Crystals with the Heusler structure compared by elastic constant C12 and lattice parameter a

For a first look at crystals with the Heusler structure, the table shows the elastic constant C12 and lattice parameter a of 14 of them, as calculated with PBEsol in VASP.

| crystal | C12 (GPa) | a (Å) |
|---|---|---|
| AlNi2W | 220.38 | 5.8492 |
| LaZnHg2 | 61.25 | 7.1826 |
| ScGaNi2 | 125.24 | 5.9627 |
| NbAlCu2 | 154.11 | 6.0418 |
| ZrZnAg2 | 119.75 | 6.5043 |
| TiAlCu2 | 129.27 | 5.9603 |
| MnRh2Si | 232.49 | 5.9126 |
| NaLi2Pb | 17.82 | 6.9450 |
| TaNi2Pb | 174.21 | 6.1999 |
| TaAlFe2 | 140.01 | 5.8455 |
| NbGaNi2 | 195.40 | 5.9074 |
| CdCu2Pb | 80.45 | 6.5652 |
| MnNi2Si | 203.13 | 5.6209 |
| MgInNi2 | 112.46 | 6.0992 |

The lattice parameter a runs from 5.6209 Å for MnNi2Si up to 7.1826 Å for LaZnHg2. There is a tendency here: a higher elastic constant C12 usually goes along with a smaller lattice parameter a.

MnRh2Si and TaAlFe2 go against this. With 232.49 GPa, MnRh2Si has the higher elastic constant C12 (for TaAlFe2 it is 140.01 GPa), but the lattice parameter a of MnRh2Si, 5.9126 Å, is larger than that of TaAlFe2, 5.8455 Å. The crystals that contain lead, 3 in all, have a mean lattice parameter a of 6.5700 Å, while the other crystals have a mean of 6.0806 Å.